**Results for crystals that contain titanium: shear modulus, maximum zone-centre phonon frequency without LO shift and elastic constant C33**

This table contains shear modulus, maximum zone-centre phonon frequency without LO shift and elastic constant C33 of 11 crystals that contain titanium. The values come from PET-OMat-S calculations run in UPET 0.3.1.

```
crystal     structure  shear modulus (GPa)  max. phonon at Γ, no LO shift (cm⁻¹)  C33 (GPa)
Ti4VC5           R-3m               170.72                                 692.7     460.94
Ti4SiN3      P6_3/mmc               127.55                                 575.4     362.24
HfTiN2          P-3m1               124.26                                 507.5     505.04
Ti3TaCo8          R3m               100.08                                 362.5     341.41
Ti2TaNbCo8       P3m1                89.04                                 361.4     324.86
MgTiIn2S6          R3                24.75                                 333.5     104.41
TiNbAl2Co4       R-3m               107.12                                 322.9     330.63
TiTaRe2          P4mm               105.56                                 296.6     336.83
TiAlCu           P3m1                30.95                                 291.3     220.05
TiCoCuAg         P4mm                35.61                                 250.4     128.56
Ti2CoCuSn2       P3m1                43.02                                 240.0      99.08
```

Where the elastic constant C33 is higher, the maximum zone-centre phonon frequency without LO shift is usually higher too. TiTaRe2 and Ti2TaNbCo8 do not follow this tendency. TiTaRe2 has the higher elastic constant C33 (336.83 GPa against 324.86 GPa), but its maximum zone-centre phonon frequency without LO shift is lower (296.6 cm⁻¹ against 361.4 cm⁻¹).

The 3 crystals that contain copper have a mean maximum zone-centre phonon frequency without LO shift of 260.6 cm⁻¹. For the others the mean is 431.6 cm⁻¹. Ti4VC5 has the highest maximum zone-centre phonon frequency without LO shift, at 692.7 cm⁻¹. Ti2CoCuSn2 has the lowest, at 240.0 cm⁻¹.